A table of outward shift of the neighbours and defect formation energy for point defects in crystals that contain hafnium

We calculated the outward shift of the neighbours and defect formation energy of 18 point defects in crystals that contain hafnium with PBEsol, using VASP 6.6.1, and collected the results in the table.

| crystal | crystal structure | defect | mean outward shift of neighbours (Å) | defect formation energy (eV) |
|---|---|---|---|---|
| ZrHf5N6 | C2/m | Zr-on-Hf antisite (site 1 of 3), cell of 36 atoms | 0.04 | 0.0 |
| ZrHf3O8 | I-42m | Zr-on-Hf antisite (site 2 of 2), cell of 24 atoms | 0.02 | 0.3 |
| Hf5GeN8 | Pm | N vacancy (site 4 of 8), cell of 27 atoms | 0.04 | 1.0 |
| Hf2Ti2CN3 | R3m | C vacancy, cell of 31 atoms | 0.08 | 1.5 |
| HfAl8Co4 | I4/mmm | Co vacancy, cell of 25 atoms | 0.00 | 1.9 |
| Hf2CN | R-3m | C vacancy, cell of 27 atoms | 0.08 | 2.0 |
| HfPtSi2 | Pmn2_1 | Si-on-Pt antisite, cell of 32 atoms | 0.06 | 2.3 |
| Rb2Hf2O5 | P4/mmm | Rb vacancy (20-fold site), cell of 35 atoms | 0.00 | 2.8 |
| HfAl3 | I4/mmm | Al-on-Hf antisite, cell of 32 atoms | -0.02 | 2.8 |
| ZrHfN2 | P4/mmm | Hf vacancy, −0.8% biaxial strain in the (001) plane, cell of 31 atoms | 0.07 | 2.9 |
| Zr2HfTiN4 | Pmm2 | N vacancy (site 1 of 4), cell of 31 atoms | 0.08 | 3.4 |
| Zr2Hf3N5 | Immm | N vacancy (site 2 of 3), cell of 29 atoms | 0.04 | 3.5 |
| HfZnCu2S4 | I-4 | Cu-on-Hf antisite, cell of 32 atoms | -0.14 | 3.9 |
| HfGe2SnO8 | Cmm2 | O vacancy (site 2 of 4), cell of 23 atoms | -0.04 | 4.6 |
| HfTiSi2O8 | P3 | O vacancy (site 4 of 4), cell of 35 atoms | -0.29 | 5.7 |
| Zr3HfO8 | Pmm2 | O vacancy (site 1 of 6), cell of 23 atoms | -0.06 | 6.1 |
| HfTi3O8 | P2 | Ti vacancy (site 1 of 3), cell of 23 atoms | 0.19 | 15.9 |
| ZrHfO4 | I-4m2 | Zr vacancy, cell of 29 atoms | 0.20 | 18.0 |

There is no clear tendency between outward shift of the neighbours and defect formation energy among these crystals. The Zr vacancy in ZrHfO4 has the largest outward shift of the neighbours, 0.20 Å, and the O vacancy in HfTiSi2O8 the smallest, -0.29 Å. These are neutral defects, and their energies refer to exchange of atoms with the pure elements.